Overview of effective hole mass, effective electron mass, band gap and mean nearest-neighbour distance in crystals of space group R-3m that contain sulfur

Below are the effective hole mass, effective electron mass, band gap and mean nearest-neighbour distance of 6 crystals of space group R-3m that contain sulfur. All values were calculated with r2SCAN+D3(BJ) using VASP.

```
crystal,hole mass (mₑ),electron mass (mₑ),band gap (eV),mean nearest-neighbour distance (Å)
GaS,0.5,0.51,2.0,2.3286
PdPt3S8,1.9,0.37,0.6,2.3825
Bi2Te2S,0.2,0.11,0.6,3.0154
P2Te2S,0.2,0.10,0.5,2.6391
Sb2S3,0.6,0.22,0.5,2.7010
La2Te2S,1.4,0.58,1.3,3.0956
```

As a rule, a larger effective electron mass goes with a larger band gap in this table, though not in every case. Against the tendency, Sb2S3 has a larger effective electron mass than Bi2Te2S (0.22 mₑ against 0.11 mₑ) and still a band gap that is smaller, 0.5 eV against 0.6 eV.